Below are 13 crystals that contain barium with their Debye temperature and mean nearest-neighbour distance. Every value comes from a MACE-MPA-0 calculation in MACE 0.3.16.

```
crystal,elastic Debye temperature (K),mean nearest-neighbour distance (Å)
Ba5Si3 (I4/mcm),168.4,3.2100
BaSrI2O (Ima2),142.5,2.8734
BaSrAl7Ga (Cm),334.7,2.8148
BaSrAl4Ga4 (C2/m),297.9,2.7903
BaZrSeO2 (P4/mmm),361.6,2.4560
Ba2ZrPbO6 (P4/mmm),408.4,2.3071
BaSrZrSnO6 (P4_2/mmc),504.2,2.2576
Ba2HfTaO6 (P4/mmm),420.8,2.2519
Ba2NbFeO6 (Fm-3m),457.6,2.2122
BaCaNb2O6 (P4/mmm),471.2,2.1989
BaCaNb2O6 (P4mm),473.5,2.1686
BaSrLaRuO6 (R3),347.3,2.1614
BaTaAlPbO6 (F-43m),457.3,2.1529
```

In general, the mean nearest-neighbour distance is smaller where the Debye temperature is higher, though not in every case. BaSrZrSnO6 and BaSrLaRuO6 go against the tendency. With 504.2 K against 347.3 K, the Debye temperature of BaSrZrSnO6 is higher, while its mean nearest-neighbour distance, 2.2576 Å, is larger than that of BaSrLaRuO6, 2.1614 Å. The mean nearest-neighbour distance ranges from 2.1529 Å for BaTaAlPbO6 to 3.2100 Å for Ba5Si3. Not all of these crystals are necessarily accessible. Calculations like these cannot decide that, and some structures exist only on paper.